The densities of 14 crystals that contain titanium were calculated with r2SCAN. The program was VASP. The results are in the table. The mean atomic mass was worked out from the formula. It is not a result of the calculations.

| crystal | density (g/cm³) | mean atomic mass (u) |
|---|---|---|
| TiReGe (P-62m) | 11.3 | 102.24 |
| HfTiN2 (Pmmn) | 9.9 | 63.59 |
| Ti2WMoCN (Imm2) | 8.8 | 66.92 |
| TiTa2MoSi4 (Pmm2) | 8.4 | 77.26 |
| Ti2CuSb3 (P-4m2) | 7.3 | 87.43 |
| Ti2PdIrSi4 (Pm) | 7.2 | 63.34 |
| ZrTiSn2 (Pmn2_1) | 7.2 | 94.13 |
| Ba3Ti2PbO9 (Cmmm) | 6.9 | 57.26 |
| TiNb2WO8 (Pm) | 6.7 | 45.46 |
| Ti3NbSi4 (Pmmm) | 4.9 | 43.61 |
| TiVSi2 (Pmmm) | 4.7 | 38.74 |
| Sc2Ti2O7 (Fd-3m) | 4.2 | 27.06 |
| HfTiV2S8 (Cmm2) | 4.1 | 48.73 |
| Ti3Al4 (I4/mmm) | 3.7 | 35.93 |

TiReGe has the highest density in the table, 11.3 g/cm³. The lowest density belongs to Ti3Al4, with 3.7 g/cm³. Sort the crystals by mean atomic mass. The density then mostly grows as well. So a higher mean atomic mass tends to mean a higher density. The trend has exceptions. One is ZrTiSn2. Its mean atomic mass is 94.13 u, above the 63.59 u of HfTiN2. But its density, 7.2 g/cm³, is lower than the 9.9 g/cm³ of HfTiN2. Why is ZrTiSn2 less dense than HfTiN2, although its atoms are heavier? Its atoms take up more room: 21.64 Å³ per atom against 10.62 Å³. Density is the mean atomic mass divided by the volume per atom, so this explains the result.